For 13 films that contain phosphorus we calculated the mean nearest-neighbour distance, minimum direct gap, electron affinity and ionisation energy with r2SCAN+rVV10 in the unnamed plane-wave code. The values are set out in the following table.

| crystal | crystal structure | film | mean nearest-neighbour distance (Å) | minimum direct gap (eV) | electron affinity (eV) | ionisation energy (eV) |
|---|---|---|---|---|---|---|
| Ca4P2O(100) | I4/mmm | 11.3 Å | 2.5044 | 0.3 | 2.66 | 3.00 |
| Al2PN(11-20) | P3m1 | 5.2 Å | 1.9581 | 2.0 | 3.75 | 5.57 |
| Al4As3P(10-10) | – | 14 Å, P at the surface | 2.3906 | 2.1 | 3.80 | 5.73 |
| AlP(10-10) | wurtzite | 6.7 Å | 2.2961 | 2.6 | 3.85 | 5.99 |
| AlGa3PN3(010) | Cm | 5.0 Å | 1.9243 | 1.7 | 3.86 | 5.54 |
| Al3GaP2N2(11-20) | P3m1 | 8.7 Å | 2.0294 | 1.3 | 3.95 | 5.30 |
| GaP(110) | zinc blende | 7.8 Å | 2.3278 | 2.1 | 4.16 | 5.61 |
| Al4GaP5(100) | Imm2 | 7.8 Å | 2.3278 | 1.8 | 4.23 | 5.95 |
| Ga3As2P(100) | I-4m2 | 10.0 Å | 2.3856 | 1.6 | 4.23 | 5.26 |
| HgP4(010) | P2_1/c | 13.0 Å | 2.2572 | 0.7 | 4.40 | 5.07 |
| ZnSnAsP(010) | Cc | 8.1 Å | 2.4084 | 1.2 | 4.46 | 5.25 |
| Al4SbAsP2(11-20) | R3m | 6.0 Å | 2.3903 | 0.3 | 5.01 | 5.35 |
| BP(110) | zinc blende | 11.3 Å | 1.9329 | 1.4 | 5.30 | 5.77 |

There is a general tendency for the ionisation energy to be higher where the minimum direct gap is larger. Al2PN(11-20) and BP(110) are an exception: the minimum direct gap of Al2PN(11-20) is larger (2.0 eV against 1.4 eV), but its ionisation energy of 5.57 eV is lower than that of BP(110) (5.77 eV). Another exception concerns GaP(110) and Al4GaP5(100). Although GaP(110) has the larger minimum direct gap of the two, 2.1 eV as opposed to 1.8 eV, its ionisation energy of 5.61 eV is lower than the 5.95 eV found for Al4GaP5(100). The ionisation energy ranges from 3.00 eV for Ca4P2O(100) to 5.99 eV for AlP(10-10).